What you see in the table are the density and mean nearest-neighbour distance of 15 crystals that contain mercury, calculated with PET-MAD-S 1.6 using UPET 0.3.1. The mean atomic mass is not a calculated result. It follows directly from the formula.

| crystal | structure | mean atomic mass (u) | density (g/cm³) | mean nearest-neighbour distance (Å) |
|---|---|---|---|---|
| Hg2TeSe | Pmc2_1 | 151.94 | 7.74 | 2.7268 |
| CdHg4Se5 | I-4m2 | 130.96 | 7.35 | 2.6764 |
| Hg4PbTe4Se | R3m | 159.89 | 7.27 | 2.8272 |
| CdHg3Te3Se | R3m | 146.99 | 7.19 | 2.7541 |
| Cd2Hg2Te2SeS | Pmm2 | 124.03 | 6.58 | 2.6748 |
| Cu2HgGeTe4 | I-42m | 113.84 | 6.57 | 2.6158 |
| Cd3Hg2Te5 | I-4m2 | 137.64 | 6.47 | 2.8403 |
| Zn2Cd3HgTe6 | P1 | 119.51 | 6.05 | 2.7111 |
| Cd5HgTe6 | Cm | 127.35 | 6.00 | 2.8372 |
| CdHgAsCl | R3m | 105.84 | 5.85 | 2.5848 |
| Mg3Hg | P6_3/mmc | 68.38 | 5.51 | 3.0246 |
| MgZnHg2S4 | P3m1 | 77.39 | 5.46 | 2.4433 |
| Cs4Hg2Te3S | Pm | 134.77 | 4.87 | 3.0181 |
| Be2CdHgS4 | P3m1 | 57.41 | 4.85 | 2.2414 |
| Mg5HgTe2Se3S | Cm | 70.52 | 4.11 | 2.5976 |

In general, a higher mean atomic mass comes with a higher density in this table, with some exceptions. Not every pair fits. For Cs4Hg2Te3S the mean atomic mass is 134.77 u and for Cu2HgGeTe4 it is 113.84 u, so Cs4Hg2Te3S is ahead there. Its density, however, is lower: 4.87 g/cm³ for Cs4Hg2Te3S, 6.57 g/cm³ for Cu2HgGeTe4. The volume per atom of Cs4Hg2Te3S is 46.0 Å³, against 28.8 Å³ for Cu2HgGeTe4. That is why Cs4Hg2Te3S is less dense even though its atoms are heavier, since density is mean atomic mass divided by volume per atom. If we split the table, the 5 crystals that contain sulfur average 5.17 g/cm³ in density, and the others average 6.60 g/cm³.